# Bulk modulus, density and Young's modulus, computed for crystals of three elements

The following table gives bulk modulus, density and Young's modulus for 15 crystals of three elements, as calculated by the unnamed code at the PBE level.

| crystal | structure | bulk modulus (GPa) | density (g/cm³) | Young's modulus (GPa) |
|---|---|---|---|---|
| VW2N3 | Amm2 | 354.55 | 13.000 | 512.28 |
| NiCu2Pt | C2/m | 183.86 | 12.459 | 184.83 |
| HfVN2 | P-6m2 | 269.61 | 10.445 | 356.50 |
| AlBiO3 | cubic perovskite | 187.60 | 8.635 | 286.01 |
| TiNbMo2 | Heusler | 192.54 | 8.452 | 115.15 |
| ZnCdO2 | P4/mmm | 140.57 | 7.232 | 131.72 |
| ZrHfO4 | C2/m | 175.89 | 6.391 | 121.09 |
| NiPb3P4 | I-42m | 52.52 | 6.387 | 53.73 |
| ZrTiGe | Cmcm | 122.57 | 6.328 | 159.22 |
| Al2FeCo | Heusler | 180.28 | 5.992 | 293.05 |
| YScCu2 | P4/mmm | 77.40 | 5.632 | 92.02 |
| ZnSiO3 | R-3 | 179.26 | 5.039 | 156.55 |
| ScGaO3 | R32 | 184.16 | 4.911 | 203.96 |
| Sn2SeS3 | R-3m | 36.01 | 4.499 | 57.35 |
| Li7InO4 | C2/m | 40.07 | 2.385 | 29.18 |

- The data show a general tendency for Young's modulus to increase as bulk modulus increases.
- TiNbMo2 and ZrTiGe do not follow this tendency. The bulk modulus of TiNbMo2 is higher (192.54 GPa vs. 122.57 GPa), yet its Young's modulus is lower than that of ZrTiGe (115.15 GPa vs. 159.22 GPa).
- The largest value of bulk modulus belongs to VW2N3 (354.55 GPa), the smallest to Sn2SeS3 (36.01 GPa).